## Calculated density of states near the Fermi level, distance to the site's neighbours and substitution energy of indium-doped crystals

In this round I calculated density of states near the Fermi level, distance to the site's neighbours and substitution energy for 11 indium-doped crystals using the unnamed code with r2SCAN, and I list the values here.

```
crystal	crystal structure	defect	DOS within 0.4 eV of the Fermi level (states/eV per atom)	mean distance to neighbours (Å)	substitution energy (eV)
Y3Pt4	R-3	In-doped, cell of 28 atoms	0.48	2.989	2.312
SrAl2GaSi	P-3m1	In-doped, cell of 40 atoms	0.29	2.777	0.375
Pd5SnP	P4/mmm	In-doped, cell of 28 atoms	0.35	2.851	-0.425
MnRhSb	half-Heusler	In-doped, cell of 24 atoms	0.60	2.685	0.866
Y2Al3SiSn	Cm	In-doped, cell of 28 atoms	0.31	2.941	0.236
HfNi2Si2	I4/mmm	In-doped, cell of 25 atoms	0.55	2.462	2.529
ZnAg6Si	Pmm2	In-doped, cell of 32 atoms	0.26	2.944	0.037
ScS	rock salt	In-doped, cell of 54 atoms	0.49	2.753	3.904
MgGa3Ni4	R-3m	In-doped, cell of 32 atoms	0.47	2.583	0.845
AlCo	CsCl type	In-doped, cell of 32 atoms	0.48	2.523	2.268
Li7Sn2	Cmmm	In-doped, cell of 36 atoms	0.19	3.044	0.851
```

Broadly, a crystal with a higher density of states near the Fermi level has a smaller distance to the site's neighbours in these results. I note an exception in In-doped Y3Pt4 compared with In-doped SrAl2GaSi: its density of states near the Fermi level is higher (0.48 states/eV per atom versus 0.29 states/eV per atom), while its distance to the site's neighbours is larger (2.989 Å versus 2.777 Å). For the 3 entries that contain tin, I get a mean distance to the site's neighbours of 2.945 Å. The other crystals give a mean of 2.715 Å. Of the crystals in the table, In-doped Li7Sn2 has the largest distance to the site's neighbours (3.044 Å) and In-doped HfNi2Si2 the smallest distance to the site's neighbours (2.462 Å).

The defects are neutral, and their energies are for atoms exchanged with the pure elements.